## Crystals that contain lithium: band gap and birefringence

This table lists the band gap and birefringence of 6 crystals that contain lithium, as calculated with RPBE+D3 in VASP.

| crystal | structure | band gap (eV) | birefringence, extraordinary less ordinary index |
|---|---|---|---|
| Li2Se | antifluorite | 3.08 | 0.0000 |
| LiI | NiAs type | 4.38 | -0.0050 |
| LiBr | NiAs type | 5.05 | -0.0055 |
| Li2BrCl | P4/mmm | 5.73 | -0.0057 |
| LiCl | NiAs type | 6.40 | -0.0029 |
| LiF | rock salt | 9.04 | 0.0000 |

The series LiCl -0.0029, LiBr -0.0055, LiI -0.0050 changes one element down a group, yet the birefringence does not move steadily either way. No clear relation between band gap and birefringence can be seen in this table.